## Crystals of the CsCl type: elastic constant C44 and phonon-limited resistivity at 300 K

Each row of the table is one of 10 crystals of the CsCl type. The columns give the elastic constant C44 and phonon-limited resistivity at 300 K from PBEsol calculations. The unnamed code was used for all of them.

```
crystal	C44 (GPa)	resistivity from phonons at 300 K (μΩ cm)
AlCo	152.74	4
AlIr	138.91	3
TiOs	126.57	4
GaCo	122.98	7
AlRh	119.93	4
OsSi	101.92	4
ScAl	95.29	16
MgAg	55.70	4
YCu	40.15	17
SrCd	23.14	20
```

Crystals with a higher phonon-limited resistivity at 300 K mostly have a lower elastic constant C44. This is a tendency, not a strict rule. One exception is GaCo against MgAg. GaCo has the higher phonon-limited resistivity at 300 K (7 μΩ cm against 4 μΩ cm). Yet its elastic constant C44 is higher: 122.98 GPa against 55.70 GPa. SrCd has the highest phonon-limited resistivity at 300 K here, 20 μΩ cm. AlIr has the lowest, 3 μΩ cm.